Results for films with (110) faces that contain nickel: density of states near the Fermi level and maximum atomic spin moment

For 8 films with (110) faces that contain nickel, the table gives the density of states near the Fermi level and maximum atomic spin moment. These are calculated values, obtained with PBEsol in GPAW.

| crystal | crystal structure | film | DOS within 0.2 eV of the Fermi level (states/eV per atom) | max. spin moment of an atom (μB) |
|---|---|---|---|---|
| NiCu(110) | P4/nmm | 5.3 Å | 1.297 | 0.594 |
| CoNiCu2(110) | Pmmm | 4.1 Å | 1.145 | 1.769 |
| FeNi5(110) | Pmmm | 4.0 Å | 1.402 | 2.827 |
| Fe4Ni(110) | I4/m | 4.4 Å | 1.235 | 2.825 |
| Fe3Ni(110) | Fm-3m | 6.0 Å | 1.055 | 2.763 |
| FeNi2SiGe2(110) | – | 8 Å, Fe at the surface | 0.594 | 2.786 |
| CoNiB(110) | Fmmm | 5.3 Å | 1.047 | 1.049 |
| Ni3Pt(110) | P4/mmm | 5.6 Å | 1.665 | 0.829 |

Across the table, the density of states near the Fermi level does not follow the maximum atomic spin moment in any obvious way.